# Crystals that contain germanium compared by longitudinal speed of sound, density and Debye temperature

Below are calculated values of longitudinal speed of sound, density and Debye temperature for 9 crystals that contain germanium. The calculations used rigid-ion Morse in LAMMPS.

<table>
<tr><th>crystal</th><th>structure</th><th>longitudinal speed of sound (km/s)</th><th>density (g/cm³)</th><th>elastic Debye temperature (K)</th></tr>
<tr><td>BaGeO3</td><td>R-3m</td><td>5.867</td><td>6.50</td><td>458.16</td></tr>
<tr><td>ZrTiGe4O12</td><td>C2</td><td>6.708</td><td>4.24</td><td>521.27</td></tr>
<tr><td>Mg4SiGeO8</td><td>I-4</td><td>6.986</td><td>3.22</td><td>470.33</td></tr>
<tr><td>Ti3GeO8</td><td>C2/m</td><td>9.528</td><td>4.67</td><td>831.24</td></tr>
<tr><td>ZrGeO4</td><td>Cmmm</td><td>8.932</td><td>5.70</td><td>725.85</td></tr>
<tr><td>BaSrZrGeO6</td><td>F-43m</td><td>7.104</td><td>6.21</td><td>553.17</td></tr>
<tr><td>GeSn3O8</td><td>Cmmm</td><td>7.645</td><td>6.83</td><td>637.91</td></tr>
<tr><td>SiGeSn2O8</td><td>P2_1</td><td>8.261</td><td>6.23</td><td>703.00</td></tr>
<tr><td>Si3GeO8</td><td>C2/m</td><td>10.366</td><td>4.58</td><td>918.04</td></tr>
</table>

The highest Debye temperature here is 918.04 K, for Si3GeO8. The lowest is 458.16 K, for BaGeO3. Crystals with a higher longitudinal speed of sound mostly have a higher Debye temperature as well. The tendency has exceptions. Compare Mg4SiGeO8 with ZrTiGe4O12. The longitudinal speed of sound of Mg4SiGeO8 is higher, at 6.986 km/s versus 6.708 km/s. Its Debye temperature, at 470.33 K versus 521.27 K, is lower all the same.